Below are mean nearest-neighbour distance, lattice parameter b, lattice parameter c and density of states near the Fermi level of 10 crystals of space group P2/m that contain tellurium. All values come from PBEsol calculations in the unnamed code.

\begin{tabular}{lrrrr}
\hline
crystal & mean nearest-neighbour distance (Å) & b (Å) & c (Å) & DOS within 0.2 eV of the Fermi level (states/eV per atom) \\
\hline
HgSnPb2Te4 & 3.11 & 4.4477 & 7.7404 & 0.257 \\
TiNiTe4 & 2.63 & 3.7632 & 6.6096 & 0.690 \\
BeSnPb2Te4 & 2.93 & 4.3055 & 7.6235 & 0.096 \\
TiFeTe4 & 2.61 & 3.6890 & 6.2821 & 0.751 \\
TiZnTe4 & 2.71 & 3.8163 & 7.4004 & 0.433 \\
ZrTaTe2Se2 & 2.68 & 3.6084 & 6.5680 & 0.510 \\
ZrNbTe2Se2 & 2.68 & 3.6070 & 6.5218 & 0.574 \\
ZrWTe2Se2 & 2.64 & 3.5123 & 6.6053 & 0.621 \\
TiCoTe4 & 2.60 & 3.7009 & 6.2771 & 0.528 \\
ZnSnPb2Te4 & 3.02 & 4.3802 & 7.6731 & 0.169 \\
\hline
\end{tabular}

Crystals with a larger lattice parameter b mostly have a larger lattice parameter c. One exception is TiCoTe4 compared with ZrWTe2Se2: its lattice parameter b is larger (3.7009 Å against 3.5123 Å), but its lattice parameter c is smaller (6.2771 Å against 6.6053 Å). Of the crystals listed, 3 contain lead. Their mean lattice parameter b is 4.3778 Å, compared with 3.6710 Å for the others.